This table reports calculated lattice parameter b and lattice parameter a for 8 crystals of space group Fmmm that contain boron. The calculations were made with MACE-MPA-0 in MACE 0.3.16.

```
crystal,b (Å),a (Å)
MnFeB,6.987,4.18
FeCoB,7.036,4.25
FeNiB,7.060,4.27
CoNiB,6.989,4.28
TiReB,7.710,4.61
FePtB,7.231,4.68
NbReB,7.778,4.71
TaReB,7.797,4.78
```

The lattice parameter a is largest for TaReB and smallest for MnFeB, with values of 4.78 Å and 4.18 Å. Where one crystal has a larger lattice parameter a than another, its lattice parameter b is in most cases larger too. The tendency does not hold for CoNiB and FeCoB. The lattice parameter a is 4.28 Å for CoNiB and 4.25 Å for FeCoB, so it is larger for CoNiB, whereas the lattice parameter b of CoNiB (6.989 Å) is smaller than that of FeCoB (7.036 Å). The 3 crystals that contain rhenium have a mean lattice parameter a of 4.70 Å, and the others one of 4.33 Å.